Exercise on crystals that contain boron: effective hole mass, volume per atom and effective electron mass

The table below lists the effective hole mass, volume per atom and effective electron mass of 11 crystals that contain boron, all calculated with PBEsol in VASP 6.6.1.

| crystal | hole mass (mₑ) | volume per atom (Å³) | electron mass (mₑ) |
|---|---|---|---|
| BaGaBO3F2 (P6_3/m) | 2.737 | 12.22 | 0.49 |
| SnPbB2O6 (R-3) | 1.843 | 12.10 | 0.50 |
| ScAl2BN4 (Pm) | 2.381 | 10.09 | 0.55 |
| B3PC6N2 (P1) | 0.373 | 6.61 | 0.41 |
| Na2AlBSe4 (I-4) | 0.470 | 22.63 | 0.22 |
| Al5B2P7 (R3m) | 0.345 | 17.91 | 0.35 |
| GaBP2 (Ima2) | 0.268 | 15.60 | 0.33 |
| B6Sb5P (P31m) | 0.312 | 16.65 | 0.30 |
| CuBSeS (P-4) | 0.537 | 15.15 | 0.48 |
| GaB2PN2 (P3m1) | 0.371 | 9.68 | 0.42 |
| Al5BP6 (P3m1) | 0.401 | 19.01 | 0.22 |

No crystal in the table exceeds Na2AlBSe4 in volume per atom (22.63 Å³), and none falls below B3PC6N2 (6.61 Å³). In most cases, the crystal with the larger effective electron mass has the smaller volume per atom.

A counterexample is found in BaGaBO3F2 and B3PC6N2: 0.49 mₑ against 0.41 mₑ in effective electron mass, so BaGaBO3F2 has the larger effective electron mass, but 12.22 Å³ against 6.61 Å³ in volume per atom, so its volume per atom is larger. The 3 crystals that contain nitrogen have a mean volume per atom of 8.79 Å³, the others one of 16.41 Å³.